The table lists the formation energy and maximum atomic spin moment of 10 crystals that contain sodium, calculated with PBE+U in VASP.

| crystal | structure | formation energy (eV/atom) | max. spin moment of an atom (μB) |
|---|---|---|---|
| Na4Eu2GeAs4 | Cc | -0.658 | 6.75 |
| Na3Mn2SbO6 | C2/m | -2.038 | 4.60 |
| Na2MnO2 | C2/c | -1.697 | 4.51 |
| Rb4NaFeO4 | Pmmn | -1.437 | 4.17 |
| NaMn3O2F6 | P2_1/c | -2.613 | 4.04 |
| NaMnSn3O8 | Cm | -2.027 | 3.88 |
| NaMnGe3O8 | P-1 | -2.049 | 3.79 |
| NaV2PbF9 | C2/c | -3.092 | 1.90 |
| NaLi2V6O12 | P-3 | -2.458 | 1.50 |
| NaMg4VO7 | P6_3mc | -2.591 | 0.00 |

In most cases, a crystal with a higher formation energy also has a larger maximum atomic spin moment. Rb4NaFeO4 goes against this tendency. Its formation energy is higher than that of Na3Mn2SbO6 (-1.437 eV/atom against -2.038 eV/atom), yet its maximum atomic spin moment, 4.17 μB, is smaller than the 4.60 μB of Na3Mn2SbO6. Grouping the crystals helps here: the 3 that contain vanadium have a mean maximum atomic spin moment of 1.13 μB, the rest a mean of 4.53 μB.